Calculated band gaps for crystals of two elements

For 13 crystals of two elements the band gaps were computed with LDA, using PySCF 2.15.1, and the results are listed below. Before these calculations, the structures had been relaxed with a different method, r2SCAN. The mean atomic mass column comes from the chemical formula alone, not from the calculations. As is usual for LDA, the band gaps here are likely smaller than what would be measured.

| crystal | structure | band gap (eV) | mean atomic mass (u) |
|---|---|---|---|
| InSb | zinc blende | 0.000 | 118.3 |
| PbO | rock salt | 0.000 | 111.6 |
| NbAg | P4/nmm | 0.000 | 100.4 |
| V3Ge | Pm-3n | 0.000 | 56.4 |
| Si3Ge5 | P3m1 | 0.218 | 55.9 |
| GeTe | rock salt | 0.290 | 100.1 |
| SrH2 | fluorite | 0.400 | 29.9 |
| Sn3N4 | Fd-3m | 0.634 | 58.9 |
| ZnSe | zinc blende | 1.045 | 72.2 |
| GaP | wurtzite | 1.193 | 50.3 |
| SiC | zinc blende | 1.379 | 20.0 |
| GeO2 | I-42d | 3.779 | 34.9 |
| LiBr | zinc blende | 4.591 | 43.4 |

In most cases, a crystal whose mean atomic mass is higher has a band gap that is smaller. GeTe and V3Ge are a case where the trend breaks. Although GeTe has the higher mean atomic mass, at 100.1 u versus 56.4 u, its band gap is larger, at 0.290 eV versus 0.000 eV.